## Computed outward shift of the neighbours and maximum shift of a host atom of point defects in crystals that contain germanium

Here 17 point defects in crystals that contain germanium appear with their outward shift of the neighbours and maximum shift of a host atom, each computed with MACE-MPA-0 using MACE.

| crystal | crystal structure | defect | mean outward shift of neighbours (Å) | max. shift of a host atom (Å) |
|---|---|---|---|---|
| Si5GeN8 | Cc | Si vacancy (site 3 of 5), cell of 27 atoms | 0.33 | 0.804 |
| Si5Ge3 | Pm | Ge vacancy (site 6 of 6), cell of 31 atoms | 0.17 | 0.820 |
| Si13Ge3 | Cm | Si vacancy (site 11 of 13), cell of 31 atoms | 0.14 | 0.729 |
| RuGeS | Pmn2_1 | Ge vacancy, cell of 23 atoms | 0.13 | 0.175 |
| ZrGeTe4 | Cmc2_1 | Ge-on-Zr antisite, cell of 36 atoms | 0.07 | 0.241 |
| GeSn2Te2Se | P3m1 | Sn-on-Se antisite, cell of 24 atoms | 0.01 | 0.104 |
| Zn2GeSnO6 | R3 | Sn-on-Zn antisite (site 2 of 2), cell of 40 atoms | -0.01 | 0.112 |
| Si2GeN4 | Cc | N vacancy (site 3 of 4), cell of 27 atoms | -0.01 | 0.121 |
| W3MoSi7Ge | Amm2 | Si vacancy (next to 1 Mo, 5 Si and 4 W), cell of 23 atoms | -0.03 | 0.080 |
| SiGe7Sn4 | P3m1 | Si-on-Ge antisite (site 7 of 7), cell of 36 atoms | -0.05 | 0.048 |
| Si3Ge3N8 | Pm | Si-on-Ge antisite (site 1 of 3), cell of 28 atoms | -0.08 | 0.086 |
| Si3Ge2SnN8 | C2 | N vacancy (site 3 of 4), cell of 27 atoms | -0.11 | 0.408 |
| Si5Ge2Sn | R3m | Ge-on-Sn antisite, cell of 32 atoms | -0.14 | 0.138 |
| GeSn3O8 | Cmmm | O vacancy (site 2 of 3), cell of 23 atoms | -0.20 | 0.773 |
| Ta5Ge3 | I4/mcm | Ta vacancy (4-fold site), cell of 31 atoms | -0.21 | 0.217 |
| Si4Ge | R3m | Si vacancy (site 7 of 8), cell of 29 atoms | -0.23 | 0.382 |
| Si2Ge | P3m1 | Ge vacancy (site 2 of 2), cell of 23 atoms | -0.62 | 2.110 |

The maximum shift of a host atom peaks at 2.110 Å for the Ge vacancy in Si2Ge and bottoms out at 0.048 Å for the Si-on-Ge antisite in SiGe7Sn4. Across these crystals, the maximum shift of a host atom does not follow the outward shift of the neighbours in any clear way.